## Computed density and volume per atom for a set of crystals of two elements

Listed below are 11 crystals of two elements with their density and volume per atom. All values were computed with PBE using VASP.

| crystal | density (g/cm³) | volume per atom (Å³) |
|---|---|---|
| CaCl (wurtzite) | 1.8 | 34.2 |
| CsRe (zinc blende) | 7.8 | 33.9 |
| Li3Br (R32) | 1.4 | 31.0 |
| Tl2H (R-3m) | 9.5 | 23.9 |
| GaP (P4_32_12) | 4.1 | 20.5 |
| W2Ge3 (P4mm) | 10.5 | 18.6 |
| ScAl3 (P6_3/mmc) | 3.0 | 17.4 |
| GaP3 (Cu3Au type) | 4.2 | 15.9 |
| TaSi6 (R-3m) | 5.5 | 15.2 |
| MoF2 (R3m) | 5.7 | 12.9 |
| Be7Te (P-3) | 3.4 | 11.6 |

The volume per atom does not follow the density in any consistent way here. In g/cm³, the density is 1.6605 times the ratio of the mean atomic mass (in u) to the volume per atom (in Å³). CaCl has the largest volume per atom in the table, 34.2 Å³. The smallest is that of Be7Te, 11.6 Å³.